# Table of minimum direct gaps, crystals that contain caesium

Calculated values (HSEsol, VASP 6.6.1) of the minimum direct gaps are tabulated for 13 crystals that contain caesium. Relaxation of the structures had been done with PBE in advance. Values of mean atomic mass follow directly from the chemical formula.

```
crystal            structure  mean atomic mass (u)  minimum direct gap (eV)
CsRbAu2              Heusler                 153.1                      2.0
CsPbI3                  Pnma                 144.2                      3.2
Cs2SnPbI6               P4/m                 135.3                      1.5
Cs4PbTeC                 R3m                 125.5                      1.8
Cs2SnI3Br3              Fmm2                 111.7                      1.3
CsGeI2Br                Pmmm                 107.8                      2.4
Cs4HBr2F                Cmmm                  88.9                      4.3
Cs4PbCl6                R-3c                  86.5                      5.2
CsCaCl3     cubic perovskite                  55.9                      6.7
CsInWMoO8               P3m1                  54.6                      5.7
CsScWMoO8               P3m1                  48.8                      5.3
Cs2NiF6                Fm-3m                  48.7                      4.3
Cs2TiF6                P-3m1                  47.5                      6.9
```

Where the minimum direct gap is larger, the mean atomic mass is mostly lower. CsRbAu2 and Cs2SnI3Br3 run against this. CsRbAu2 has the larger minimum direct gap (2.0 eV against 1.3 eV), but its mean atomic mass, 153.1 u, is higher than the 111.7 u of Cs2SnI3Br3. CsCaCl3 and Cs2NiF6 likewise depart from the tendency. The minimum direct gap of CsCaCl3 is larger (6.7 eV against 4.3 eV), but its mean atomic mass, at 55.9 u, is higher than the 48.7 u of Cs2NiF6. The largest minimum direct gap in the table is found for Cs2TiF6 (6.9 eV), the smallest for Cs2SnI3Br3 (1.3 eV).